### Worked example: distance to the site's neighbours, density of states near the Fermi level and change in volume per atom of point defects in crystals that contain titanium

The table below lists the distance to the site's neighbours, density of states near the Fermi level and change in volume per atom of 7 point defects in crystals that contain titanium, all calculated with PBEsol in Quantum ESPRESSO.

```
crystal,crystal structure,defect,mean distance to neighbours (Å),DOS within 0.4 eV of the Fermi level (states/eV per atom),change in volume (%)
Ti3CrN4,P4/mmm,"C-doped, cell of 32 atoms",2.094,0.4,0.43
Ti2GaC,P6_3/mmc,25% B,2.153,0.5,1.76
ZrTi2N3,P-3m1,11.1% Nb,2.229,0.4,-0.46
Hf5TiC2N4,C2/m,20% Zr,2.290,0.3,0.58
Ti2TaCo9,P4/mmm,11.1% Al,2.593,0.9,3.35
Hf2Ti3N5,Immm,20% Se,2.678,0.5,17.76
Ti3Au,Pm-3n,8.33% Hf,2.970,1.1,1.97
```

Of all the crystals in the table, Hf2Ti3N5 with 20% Se has the largest change in volume per atom, 17.76 %, and ZrTi2N3 with 11.1% Nb the smallest, -0.46 %. There is a general tendency for the change in volume per atom to be larger in crystals whose distance to the site's neighbours is larger, even if not every pair follows it. ZrTi2N3 with 11.1% Nb and C-doped Ti3CrN4 go against this tendency. ZrTi2N3 with 11.1% Nb has the larger distance to the site's neighbours (2.229 Å against 2.094 Å), yet its change in volume per atom is smaller: -0.46 % against 0.43 %.